The following table gives the maximum atomic spin moment and band gap on the k-point mesh for 8 crystals that contain lithium. These values come from r2SCAN calculations carried out in VASP 6.6.1. Prior to these calculations, the structures were relaxed with PBE+U. A gap below 0.1 eV counts as zero. No calculation enters the mean atomic mass, which is fixed by the chemical formula.

```
crystal     structure  max. spin moment of an atom (μB)  mean atomic mass (u)  gap on the k-point mesh (eV)
Li8MnO6           R-3                               2.9                    14                          2.52
LiCrSiO4         Pnma                               2.9                    22                          2.19
LiCoPtO4         Imma                               0.0                    46                          1.80
LiVCdF6         P-31c                               1.9                    32                          1.14
Li2VAgF6       P2_1/c                               1.9                    29                          1.03
LiMn2F7          C2/c                               3.8                    25                          0.92
LiVCoF6          P321                               2.8                    26                          0.00
Li2V6TlO12        P-3                               1.5                    34                          0.00
```

Crystals with a larger maximum atomic spin moment tend to have a lower mean atomic mass. Compared with Li8MnO6, LiMn2F7 has a larger maximum atomic spin moment (3.8 μB against 2.9 μB) but a higher mean atomic mass (25 u against 14 u), contrary to the trend.